# Films that contain phosphorus: minimum direct gap and ionisation energy

This table covers 9 films that contain phosphorus. It shows minimum direct gap and ionisation energy. These were computed with PBEsol, using CP2K 2026.2. Before these calculations, the structures had been relaxed with r2SCAN.

\begin{tabular}{lrrrr}
\hline
crystal & crystal structure & film & minimum direct gap (eV) & ionisation energy (eV) \\
\hline
Al5As3P2(11-20) & R3m & 5.9 Å & 0.30 & 5.5 \\
Al2GaAs2P(11-20) & P3m1 & 5.9 Å & 0.44 & 5.3 \\
Al3SbPN(010) & Cm & 5.4 Å & 0.50 & 5.0 \\
Al2In3As3P2(11-20) & R3m & 6.2 Å & 0.63 & 5.4 \\
CaZn2P2(11-20) & P-3m1 & 6.0 Å & 0.86 & 4.3 \\
Sr3P4(010) & Fdd2 & 4.3 Å & 1.32 & 3.3 \\
Li4PH(001) & I4\_1/a & 9.0 Å & 1.64 & 3.4 \\
In3P2N(11-20) & P3m1 & 3.9 Å & 1.66 & 5.6 \\
Ga2In3As3P2(11-20) & R3m & 4.1 Å & 1.84 & 5.2 \\
\hline
\end{tabular}

The largest minimum direct gap in the table belongs to Ga2In3As3P2(11-20). The smallest belongs to Al5As3P2(11-20). Minimum direct gap does not tell us much about ionisation energy here. There is no clear pattern. Split the table in two. The 4 crystals that contain aluminium have a mean minimum direct gap of 0.47 eV. The rest have a mean of 1.46 eV. The minimum direct gap of Li4PH(001) is 1.64 eV. For In3P2N(11-20), it is 1.66 eV, nearly the same. But the ionisation energy values are 3.4 eV and 5.6 eV.